Table of bulk modulus, shear modulus and mean nearest-neighbour distance for crystals of space group R-3m that contain copper

The bulk modulus, shear modulus and mean nearest-neighbour distance listed here for 15 crystals of space group R-3m that contain copper are calculated values (MACE-MPA-0, MACE).

| crystal | bulk modulus (GPa) | shear modulus (GPa) | mean nearest-neighbour distance (Å) |
|---|---|---|---|
| TaCu | 140.82 | 34 | 2.7756 |
| Mg2ZnCu3 | 81.43 | 42 | 2.6491 |
| Ta2Al3Cu | 179.39 | 102 | 2.6095 |
| Al3Cu4 | 104.18 | 37 | 2.5894 |
| Cu4Pt | 156.87 | 60 | 2.5673 |
| LuYCu6 | 79.33 | 29 | 2.5522 |
| CoCu3 | 139.20 | 55 | 2.5341 |
| Cu7Mo6 | 251.08 | 79 | 2.4948 |
| MnCuS2 | 62.83 | 32 | 2.2128 |
| GaCuS2 | 70.85 | 20 | 2.2101 |
| CoCuS2 | 80.97 | 34 | 2.1934 |
| CuAg3O2 | 64.39 | 2 | 1.9692 |
| InCuO2 | 108.83 | 32 | 1.9474 |
| NiCu5O8 | 156.19 | 38 | 1.9461 |
| Cu3AgO2 | 71.71 | 5 | 1.9102 |

No crystal in the table exceeds Ta2Al3Cu in shear modulus (102 GPa), and none falls below CuAg3O2 (2 GPa). Crystals with a higher shear modulus tend to have a higher bulk modulus. An exception: Mg2ZnCu3 has a higher shear modulus than TaCu (42 GPa against 34 GPa), yet its bulk modulus is lower (81.43 GPa against 140.82 GPa). The 4 crystals that contain oxygen have a mean shear modulus of 19 GPa, the others one of 48 GPa.